We computed lattice parameter b, lattice parameter c and volume per atom with rigid-ion Morse in LAMMPS 22 Jul 2025 for 9 crystals of space group P-1, and the table gives the results.

| crystal | b (Å) | c (Å) | volume per atom (Å³) |
|---|---|---|---|
| BaGe2O5 | 5.83 | 7.20 | 12.47 |
| TiGeSn2O8 | 5.51 | 5.54 | 10.90 |
| ZrTiSiSnO8 | 5.54 | 5.51 | 10.84 |
| Ti2GeSnO8 | 5.47 | 5.48 | 10.54 |
| ZrSiGeSnO8 | 5.39 | 5.47 | 10.54 |
| Li4GeO4 | 5.30 | 7.67 | 10.27 |
| ZrGe2SnO8 | 4.94 | 4.98 | 10.07 |
| SiGe2SnO8 | 5.30 | 5.35 | 9.73 |
| TiSi2GeO8 | 5.24 | 5.20 | 9.12 |

If you compare crystals two at a time, the one with the larger lattice parameter b mostly also has the larger volume per atom. Look at ZrTiSiSnO8 and TiGeSn2O8 to see that the rule is not strict: ZrTiSiSnO8 has a larger lattice parameter b (5.54 Å against 5.51 Å), but a smaller volume per atom (10.84 Å³ against 10.90 Å³). The 4 crystals that contain silicon have a mean volume per atom of 10.06 Å³, and the others one of 10.85 Å³. At one end of the volume per atom range we find BaGe2O5 with 12.47 Å³, and at the other end TiSi2GeO8 with 9.12 Å³.

Whether all of these crystals can be made is not something these calculations show. A few of them exist only on paper.